### Summary: lattice parameter b, lattice parameter c and volume per atom of crystals of space group P2_1/c that contain oxygen

The table lists the lattice parameter b, lattice parameter c and volume per atom of 8 crystals of space group P2_1/c that contain oxygen, which I calculated with LAK in VASP 6.6.1.

```
crystal  b (Å)  c (Å)  volume per atom (Å³)
Pb2O3     5.75  7.936                  16.1
Sn2O3     5.44  7.746                  14.4
TaNbO4    4.96  5.767                  12.1
Ge2O3     4.96  7.217                  11.4
ZrHfO4    4.87  5.858                  12.9
TaIrO4    4.82  5.665                  11.8
ZrTiO4    4.79  5.685                  11.9
TaVO4     4.71  5.617                  11.4
```

Broadly, the volume per atom rises with the lattice parameter c across the table, though not in every case. Ge2O3 and ZrTiO4 go against this. Ge2O3 has the larger lattice parameter c of the two (7.217 Å against 5.685 Å), but its volume per atom of 11.4 Å³ is smaller than the 11.9 Å³ of ZrTiO4. For the 3 crystals that contain tantalum, the volume per atom averages 11.8 Å³, while the others average 13.3 Å³.